# Table of distance to the site's neighbours and change in volume per atom for chlorine-doped crystals that contain tellurium

Calculated with MACE-MPA-0 in MACE: distance to the site's neighbours and change in volume per atom for 16 chlorine-doped crystals that contain tellurium.

| crystal | crystal structure | defect | mean distance to neighbours (Å) | change in volume (%) |
|---|---|---|---|---|
| K9Te3H2F | P-3m1 | Cl-doped, cell of 30 atoms | 3.649 | 3.320 |
| Be3Cd2TeS4 | R3m | Cl-doped, cell of 30 atoms | 2.605 | 1.743 |
| Cd3TeSeS | P3m1 | Cl-doped, cell of 36 atoms | 2.947 | 1.528 |
| Sn3Te2Se | P-3m1 | Cl-doped, cell of 24 atoms | 3.139 | 1.178 |
| Cd3Hg2Te5 | R3m | Cl-doped, cell of 30 atoms | 3.116 | 0.885 |
| HgCdTe2 | R3m | Cl-doped, cell of 28 atoms | 3.111 | 0.832 |
| AlAgTe2 | I-42d | Cl-doped, cell of 32 atoms | 3.158 | 0.803 |
| Mg3TeSeS | Imm2 | Cl-doped, cell of 30 atoms | 2.846 | 0.521 |
| Pd3PtTe4Se4 | P3m1 | Cl-doped, cell of 36 atoms | 2.677 | 0.309 |
| Sn2TeS3 | R-3m | Cl-doped, cell of 24 atoms | 2.854 | 0.210 |
| Pd2Te2SeS | Pm | Cl-doped, cell of 24 atoms | 2.663 | 0.194 |
| PbTe | rock salt | Cl-doped, cell of 32 atoms | 3.327 | 0.175 |
| PdTe | NiAs type | Cl-doped, cell of 48 atoms | 2.883 | -0.376 |
| MgCdTe2 | P3m1 | Cl-doped, cell of 36 atoms | 3.023 | -0.427 |
| Hf5Te4 | I4/m | Cl-doped, cell of 27 atoms | 2.949 | -1.282 |
| Mg3Te2S | P3m1 | Cl-doped, cell of 24 atoms | 2.800 | -3.504 |

Change in volume per atom is largest for Cl-doped K9Te3H2F (3.320 %) and smallest for Cl-doped Mg3Te2S (-3.504 %). Distance to the site's neighbours and change in volume per atom are not clearly related here. Distance to the site's neighbours is almost the same for Cl-doped Cd3TeSeS and Cl-doped Hf5Te4, 2.947 Å and 2.949 Å, while change in volume per atom differs clearly: 1.528 % against -1.282 %.